Listed below are 15 crystals that contain copper with their elastic constant C33 and volume per atom, as calculated with EAM in LAMMPS.

```
crystal,structure,C33 (GPa),volume per atom (Å³)
Fe2NiCu,P3m1,241.1,11.7
CoCu3Pt2,P3m1,233.9,12.4
CoCu9Pt2,P4/mmm,187.6,11.7
Ti3Cu7Mo3,R3m,225.9,14.1
Cu8Pt,I4/mmm,168.2,11.7
TiAlCu,P3m1,157.9,15.7
AlCu3Pt,R3m,174.2,13.2
Al3Cu3Ag,R3m,131.3,14.9
CoCu,WC type,267.9,11.5
Cu7Ag2Pt3,P-4m2,174.8,13.0
CoCuAg2,P4mm,146.9,14.5
Co3Cu4Pt,P3m1,262.5,11.8
Ni2Cu4Pt,R3m,254.5,11.9
Co2Cu3,R-3m,246.7,11.6
NiCu2Ag,I-4m2,123.2,13.3
```

Of the crystals listed, TiAlCu had the largest volume per atom, 15.7 Å³, and CoCu had the smallest volume per atom, 11.5 Å³. The table showed a tendency for crystals of higher elastic constant C33 to have a smaller volume per atom. An exception was CoCu3Pt2: its elastic constant C33 of 233.9 GPa was higher than the 168.2 GPa of Cu8Pt, yet its volume per atom, 12.4 Å³, was larger than that of Cu8Pt, 11.7 Å³. TiAlCu and NiCu2Ag likewise did not follow the tendency: with 157.9 GPa against 123.2 GPa, TiAlCu had the higher elastic constant C33, while its volume per atom was larger, at 15.7 Å³ against 13.3 Å³ for NiCu2Ag. Divided into the 3 crystals that contain aluminium and the remaining ones, the table gave mean values of volume per atom of 14.6 Å³ and 12.4 Å³.